This table contains calculated mean nearest-neighbour distances for 11 crystals of space group P-6m2 that contain nitrogen. Method: vdW-DF-cx. Program: VASP. Mean atomic mass: obtained from the formula, not computed.

| crystal | mean nearest-neighbour distance (Å) | mean atomic mass (u) |
|---|---|---|
| ZnGeN2 | 1.87 | 42 |
| TaVN2 | 2.12 | 65 |
| ZnSiN2 | 1.81 | 30 |
| Zr2HfNbN4 | 2.24 | 64 |
| TaNbN2 | 2.22 | 75 |
| HfNbV2N4 | 2.11 | 54 |
| ZnSnN2 | 1.99 | 53 |
| BN | 1.45 | 12 |
| TiTaN2 | 2.17 | 64 |
| HfTi2NbN4 | 2.16 | 53 |
| TaMoN2 | 2.20 | 76 |

Across the table, the mean nearest-neighbour distance ranges from 1.45 Å for BN to 2.24 Å for Zr2HfNbN4. The table shows a tendency for the mean atomic mass to be higher in crystals whose mean nearest-neighbour distance is larger. An exception is Zr2HfNbN4: its mean nearest-neighbour distance is larger than that of TaMoN2 (2.24 Å against 2.20 Å), but its mean atomic mass is lower (64 u against 76 u). Along the series ZnSiN2 1.81 Å, ZnGeN2 1.87 Å, ZnSnN2 1.99 Å, the mean nearest-neighbour distance increases at each step down the group.